## Gallium vacancies: maximum shift of a host atom, outward shift of the neighbours and defect formation energy

The table lists the maximum shift of a host atom, outward shift of the neighbours and defect formation energy of 19 gallium vacancies. All values were calculated with PBE in VASP 6.6.1.

| crystal | crystal structure | defect | max. shift of a host atom (Å) | mean outward shift of neighbours (Å) | defect formation energy (eV) |
|---|---|---|---|---|---|
| Al2Ga2AsN3 | P3m1 | Ga vacancy (next to 1 N), cell of 31 atoms | 0.360 | 0.17 | −2.21 |
| Ga3Sb2As | P3m1 | Ga vacancy (next to 4 Sb), cell of 23 atoms | 0.354 | −0.33 | 1.98 |
| AlGa3Sb2As2 | Pmm2 | Ga vacancy (site 2 of 3), cell of 31 atoms | 0.475 | −0.29 | 2.27 |
| Ga2SbAs | Pmm2 | Ga vacancy (next to 3 As and 1 Sb), cell of 23 atoms | 0.861 | −0.34 | 2.45 |
| Al2GaBAs4 | Pm | Ga vacancy, cell of 31 atoms | 0.409 | −0.23 | 2.71 |
| AlGa2As3 | P3m1 | Ga vacancy (site 1 of 2), cell of 23 atoms | 0.196 | −0.17 | 3.07 |
| Ga2In3As5 | Cm | Ga vacancy (site 2 of 2), cell of 29 atoms | 0.387 | −0.23 | 3.14 |
| Ga6SbAs2P3 | P3m1 | Ga vacancy (next to 4 P), cell of 35 atoms | 0.222 | −0.09 | 3.62 |
| Sc3GaC | Pm-3m | Ga vacancy, cell of 34 atoms | 0.100 | 0.09 | 3.66 |
| GaIn3P4 | P-4m2 | Ga vacancy, +1.6% biaxial strain in the (001) plane, cell of 31 atoms | 0.096 | −0.03 | 4.05 |
| Al2Ga3AsP4 | Imm2 | Ga vacancy (next to 1 As and 3 P), cell of 29 atoms | 0.371 | −0.16 | 4.11 |
| MnGa2O4 | spinel | Ga vacancy, cell of 27 atoms | 0.348 | 0.24 | 4.28 |
| GaAlP2 | P-4m2 | Ga vacancy (site 2 of 2), cell of 23 atoms | 0.055 | −0.01 | 4.41 |
| AlGaIn2P4 | P-42m | Ga vacancy, cell of 31 atoms | 0.082 | −0.05 | 4.46 |
| Al2GaInN4 | P-42m | Ga vacancy, cell of 31 atoms | 0.291 | 0.28 | 6.64 |
| GaAgO2 | P6_3/mmc | Ga vacancy, cell of 31 atoms | 0.146 | 0.14 | 7.83 |
| Mg2AlGa3O8 | Cm | Ga vacancy (4-fold site), cell of 27 atoms | 0.259 | 0.23 | 8.46 |
| MgGa2O4 | spinel | Ga vacancy, cell of 27 atoms | 0.241 | 0.21 | 8.84 |
| Ga3InO6 | Cm | Ga vacancy (site 3 of 3), cell of 29 atoms | 0.223 | 0.13 | 9.21 |

Of all crystals listed, the Ga vacancy in Ga3InO6 has the highest defect formation energy (9.21 eV). The Ga vacancy in Al2Ga2AsN3 has the lowest defect formation energy (−2.21 eV). The outward shift of the neighbours generally increases with the defect formation energy. This holds for most, though not necessarily all, of the crystals. The Ga vacancy in Al2Ga3AsP4 and the Ga vacancy in Al2Ga2AsN3 run against this trend. The Ga vacancy in Al2Ga3AsP4 has the higher defect formation energy (4.11 eV against −2.21 eV). Yet its outward shift of the neighbours is smaller, at −0.16 Å against 0.17 Å. The Ga vacancy in Ga3InO6 and the Ga vacancy in MnGa2O4 likewise depart from the tendency. Of the two, the Ga vacancy in Ga3InO6 has the higher defect formation energy (9.21 eV against 4.28 eV). Its outward shift of the neighbours (0.13 Å) is still smaller than that of the Ga vacancy in MnGa2O4 (0.24 Å). Averaged over the 5 crystals that contain oxygen, the defect formation energy is 7.72 eV. Averaged over the rest, it is 3.17 eV. Defect energies are given for neutral defects. The reference for exchanged atoms is the pure elements.